For 11 crystals of two elements, we calculated the Grüneisen parameter, Debye temperature and elastic constant C11. The calculations used PET-OMAD-S and were carried out in UPET 0.3.1.

\begin{tabular}{lrrrr}
\hline
crystal & structure & Grüneisen parameter at 300 K & elastic Debye temperature (K) & C11 (GPa) \\
\hline
In2Pd & antifluorite & 2.43 & 185 & 108.3 \\
CuAu3 & Cu3Au type & 3.08 & 190 & 190.3 \\
Ga2Pt & antifluorite & 1.99 & 209 & 147.6 \\
LaIn3 & Cu3Au type & 2.20 & 211 & 89.3 \\
Mg2Pb & antifluorite & 2.04 & 241 & 66.3 \\
ScZn & CsCl type & 1.36 & 360 & 103.5 \\
HfRh3 & Cu3Au type & 2.13 & 381 & 315.9 \\
YP & rock salt & 1.69 & 420 & 220.3 \\
AlRu & P2\_13 & 1.85 & 439 & 289.8 \\
Cr3Sn & Pm-3n & 2.02 & 479 & 372.0 \\
NbP & WC type & 1.62 & 518 & 239.8 \\
\hline
\end{tabular}

NbP has the highest Debye temperature in the table. The lowest belongs to In2Pd. As a rule, the Debye temperature is lower where the Grüneisen parameter is larger. Compare Cr3Sn with ScZn. The Grüneisen parameter is 2.02 for Cr3Sn and 1.36 for ScZn. The Debye temperature is 479 K for Cr3Sn and 360 K for ScZn. So Cr3Sn has the larger Grüneisen parameter but the higher Debye temperature. HfRh3 and Ga2Pt also go against the trend. HfRh3 has the larger Grüneisen parameter, at 2.13 against 1.99. Yet its Debye temperature of 381 K is higher than the 209 K of Ga2Pt. A similar Grüneisen parameter does not guarantee a similar Debye temperature. Mg2Pb and Cr3Sn show this, with Grüneisen parameter values of 2.04 and 2.02 but Debye temperature values of 241 K and 479 K.